# Maximum zone-centre phonon frequency without LO shift, mean nearest-neighbour distance and minimum optical phonon frequency across a set of crystals that contain indium

The workflow computed maximum zone-centre phonon frequency without LO shift, mean nearest-neighbour distance and minimum optical phonon frequency for 15 crystals that contain indium. It used PET-OMAD-S as the method and UPET as the program. The results are collected in the following table.

| crystal | max. phonon at Γ, no LO shift (cm⁻¹) | mean nearest-neighbour distance (Å) | min. optical phonon at Γ (cm⁻¹) |
|---|---|---|---|
| YInN2 (P4/mmm) | 467.23 | 2.38 | 118.5 |
| ScInAg2 (Heusler) | 201.32 | 2.89 | 98.5 |
| AlGaIn4N6 (Cm) | 648.47 | 2.03 | 83.3 |
| Sc2In (P6_3/mmc) | 222.31 | 2.95 | 62.6 |
| In4SeS5 (C2) | 327.32 | 2.57 | 56.0 |
| AlGa2InAs4 (P-4m2) | 359.08 | 2.48 | 49.0 |
| Ga3In2AsN6 (P3m1) | 688.09 | 1.99 | 48.6 |
| In2Pt8Bi (P4/mmm) | 184.97 | 2.81 | 44.8 |
| Al2In4SbAs5 (Cm) | 342.99 | 2.54 | 40.2 |
| In2Sb2Te5Se (Cm) | 166.45 | 2.90 | 37.2 |
| In5As3N2 (R3m) | 494.23 | 2.36 | 27.4 |
| InAgSe2 (P3m1) | 219.02 | 2.57 | 24.1 |
| In5AgSe8 (F-43m) | 220.80 | 2.63 | -44.1 |
| Cs2NaInI6 (P4/mmm) | 187.17 | 3.12 | -53.7 |
| Ba2InPO6 (P4/mmm) | 1032.98 | 2.05 | -616.6 |

The mean nearest-neighbour distance ranges from 1.99 Å for Ga3In2AsN6 to 3.12 Å for Cs2NaInI6. In this table, a larger mean nearest-neighbour distance tends to go with a lower maximum zone-centre phonon frequency without LO shift. The tendency has exceptions. The tendency does not hold for every pair. For Sc2In, the mean nearest-neighbour distance is larger than for In2Pt8Bi (2.95 Å and 2.81 Å), but the maximum zone-centre phonon frequency without LO shift is higher (222.31 cm⁻¹ and 184.97 cm⁻¹). For AlGaIn4N6 the mean nearest-neighbour distance is 2.03 Å, and for Ba2InPO6 it is 2.05 Å. These are close. The maximum zone-centre phonon frequency without LO shift is 648.47 cm⁻¹ and 1032.98 cm⁻¹, which is a clear difference. The phonon table lists imaginary frequencies as negative numbers. Where such a value appears, the structure is not stable as given. These calculations do not show whether all of the crystals can be made. Some of them exist only on paper.